For 6 films with (110) faces that contain sulfur, I calculated ionisation energy and minimum direct gap with r2SCAN in VASP, and the table collects them. For the structures themselves, a prior relaxation with PBEsol was used.

\begin{tabular}{lrrrr}
\hline
crystal & crystal structure & film & ionisation energy (eV) & minimum direct gap (eV) \\
\hline
GeS2(110) & I-42d & 9.8 Å & 6.909 & 2.32 \\
ZnS(110) & zinc blende & 9.5 Å & 6.286 & 3.00 \\
Hg2SeS(110) & – & 9 Å, S at the surface & 5.690 & 0.81 \\
NiS2(110) & Pa-3 & 3.9 Å & 5.577 & 0.20 \\
CdS(110) & rock salt & 13.3 Å & 5.072 & 0.33 \\
Pb2TeS(110) & P4/mmm & 12.6 Å & 4.532 & 0.76 \\
\hline
\end{tabular}

ZnS(110) has the largest minimum direct gap here (3.00 eV), and NiS2(110) the smallest (0.20 eV). Crystals with a larger minimum direct gap mostly have a higher ionisation energy as well, though not in every case. Pb2TeS(110) goes against this: its minimum direct gap is larger than that of NiS2(110) (0.76 eV against 0.20 eV), yet its ionisation energy is lower, 4.532 eV against 5.577 eV.